## Band gap and ionisation energy of films that contain gallium

Calculations with HSE06@PBE in GPAW 26.7.0 gave band gap and ionisation energy for 8 films that contain gallium. The results are listed below. These calculations start from structures relaxed with another method, PBEsol.

\begin{tabular}{lrrrr}
\hline
crystal & crystal structure & film & band gap (eV) & ionisation energy (eV) \\
\hline
GaN(110) & zinc blende & 14.6 Å & 2.82 & 6.7 \\
AlGa5N6(10-10) & P31m & 4.8 Å & 2.66 & 6.4 \\
Ga3AsP2(100) & I-4m2 & 3.9 Å & 2.49 & 5.7 \\
GaInO3(001) & C2/m & 11.8 Å & 2.15 & 7.9 \\
NaGaTe2(101) & I4/mcm & 7.8 Å & 1.74 & 5.4 \\
Al2GaAs3(010) & Imm2 & 18.1 Å & 1.56 & 5.6 \\
Ga5SbAs4(010) & Cm & 8.1 Å & 1.50 & 5.2 \\
GaBSbAs(11-20) & R3m & 7.7 Å & 1.16 & 5.1 \\
\hline
\end{tabular}

The band gap is largest for GaN(110) (2.82 eV) and smallest for GaBSbAs(11-20) (1.16 eV). Sorted by band gap, the crystals show a mostly rising ionisation energy. A crystal with a larger band gap usually has a higher ionisation energy. Compare AlGa5N6(10-10) and GaInO3(001). For AlGa5N6(10-10), the band gap is 2.66 eV, for GaInO3(001) it is 2.15 eV. So the band gap of AlGa5N6(10-10) is larger. But the ionisation energy of AlGa5N6(10-10), 6.4 eV, is lower than that of GaInO3(001), 7.9 eV. 4 crystals contain arsenic. Their mean band gap is 1.68 eV. For the others it is 2.34 eV.